# Table of volume per atom, density and formation energy for crystals of space group Pm

I calculated the volume per atom, density and formation energy of 14 crystals of space group Pm with rVV10, using the unnamed plane-wave code, and the table lists the results.

| crystal | volume per atom (Å³) | density (g/cm³) | formation energy (eV/atom) |
|---|---|---|---|
| W3MoTe4Se4 | 25.082 | 8.1 | -0.217 |
| NbWSe2S2 | 20.782 | 6.6 | -0.822 |
| CrMoO6 | 12.414 | 4.1 | -1.879 |
| BiSb3Se4S2 | 27.618 | 5.7 | -0.337 |
| Nb4Te7Se | 27.666 | 6.7 | -0.417 |
| Mo4Te5Se3 | 24.793 | 7.0 | -0.272 |
| Ge2SnPbSe4 | 27.276 | 6.0 | -0.369 |
| Th2Se3S3 | 28.077 | 5.9 | -1.503 |
| HfMoTe4 | 28.953 | 7.5 | -0.407 |
| Ge4TeSeSO | 23.994 | 4.7 | -0.419 |
| Bi3SbSe4S2 | 28.463 | 6.6 | -0.401 |
| Zr4Te3Se4S | 27.438 | 5.5 | -1.049 |
| Pt2Mo2Te7Se | 26.763 | 8.0 | -0.192 |
| ZnGeSn2O4 | 17.516 | 5.2 | -1.294 |

The highest density in the table belongs to W3MoTe4Se4 (8.1 g/cm³), the lowest to CrMoO6 (4.1 g/cm³). On the whole, the density is higher where the formation energy is higher.

The tendency does not hold for BiSb3Se4S2 and Nb4Te7Se: with -0.337 eV/atom the formation energy of BiSb3Se4S2 is higher than the -0.417 eV/atom of Nb4Te7Se, while the density of BiSb3Se4S2, 5.7 g/cm³, is lower than that of Nb4Te7Se, 6.7 g/cm³. Another case that does not fit is Ge4TeSeSO compared with Th2Se3S3. With -0.419 eV/atom against -1.503 eV/atom, Ge4TeSeSO has the higher formation energy, and still its density of 4.7 g/cm³ is lower than the 5.9 g/cm³ I obtain for Th2Se3S3. A near match in formation energy (-0.417 eV/atom for Nb4Te7Se, -0.419 eV/atom for Ge4TeSeSO) does not bring a match in density, which is 6.7 g/cm³ and 4.7 g/cm³ respectively.